Results for films with (11-20) faces: surface energy and band gap

Below are 13 films with (11-20) faces, each with its surface energy and band gap as calculated with PBE in Quantum ESPRESSO.

```
crystal           crystal structure   film  surface energy (J/m²)  band gap (eV)
AlGaInN3(11-20)                P3m1  9.9 Å                   1.38            1.0
MgSiN2(11-20)                  P3m1  7.8 Å                   0.87            1.7
NaS(11-20)                 P6_3/mmc  4.5 Å                   0.33            1.8
MnCdTe2(11-20)                P-3m1  4.2 Å                   0.05            0.4
CdHgSeS(11-20)                  R3m  8.6 Å                   0.20            1.0
TiBeB(11-20)                  P-6m2  9.8 Å                   3.30            0.0
ZnAlInS4(11-20)                 R3m  9.9 Å                   0.35            1.3
YAgF4(11-20)                   R-3m  4.0 Å                   0.24            2.9
VN(11-20)                   WC type  4.1 Å                   3.24            0.0
CoRh(11-20)                    R-3m  6.6 Å                   2.20            0.0
Cu2Au(11-20)              CdI2 type  5.6 Å                   1.14            0.0
Sr2IBrCl2(11-20)                R3m  4.8 Å                   0.16            4.1
AlBN2(11-20)                    R3m  4.3 Å                   1.58            0.9
```

- Crystals with a larger band gap mostly have a lower surface energy.
- MgSiN2(11-20) departs from this tendency: its band gap is larger than that of MnCdTe2(11-20) (1.7 eV against 0.4 eV), yet its surface energy is higher (0.87 J/m² against 0.05 J/m²).
- The 3 crystals that contain sulfur have a mean surface energy of 0.29 J/m², the others a mean of 1.42 J/m².
- Of all entries, TiBeB(11-20) reaches the highest surface energy (3.30 J/m²), while MnCdTe2(11-20) shows the lowest (0.05 J/m²).